Calculated values of degree of spin polarisation near the Fermi level, net spin moment per atom and density of states near the Fermi level: crystals that contain calcium

This entry collects degree of spin polarisation near the Fermi level, net spin moment per atom and density of states near the Fermi level for 14 crystals that contain calcium. The values come from PBEsol calculations carried out in VASP.

```
crystal                    degree of spin polarisation (%)  net moment per atom (μB)  DOS within 0.2 eV of the Fermi level (states/eV per atom)
Ca2VMnO6 (P4/mmm)                                       31                       0.3                                                       0.22
CaFeO3 (cubic perovskite)                               34                       0.7                                                       0.22
CaMnAsBr (Pmm2)                                         28                       1.2                                                       0.23
CaGdCuO4 (I4mm)                                          0                       1.0                                                       0.26
Ca2VPtO6 (C2/m)                                         88                       0.1                                                       0.28
Ca2RuPbO6 (P4/mmm)                                      81                       0.2                                                       0.33
Ca2TiCoO6 (P4/mmm)                                      88                       0.1                                                       0.41
Ca2MgOsO6 (Fm-3m)                                       27                       0.1                                                       0.45
Ca2ZrMnBi4 (P-4m2)                                      55                       0.4                                                       0.55
Ca2MgNiO6 (P4/mmm)                                      69                       0.3                                                       0.63
CaCoNiSn2 (I-4m2)                                        9                       0.2                                                       0.68
CaMnZn2 (P4/nmm)                                        48                       0.7                                                       0.71
CaCrO2 (P4/mmm)                                         55                       0.7                                                       0.76
CaScFe4 (F-43m)                                         21                       0.9                                                       0.85
```

Splitting the table, the 9 crystals that contain oxygen give a mean density of states near the Fermi level of 0.40 states/eV per atom, while the others give 0.60 states/eV per atom. The degree of spin polarisation near the Fermi level and the density of states near the Fermi level do not appear to be related in any consistent way here.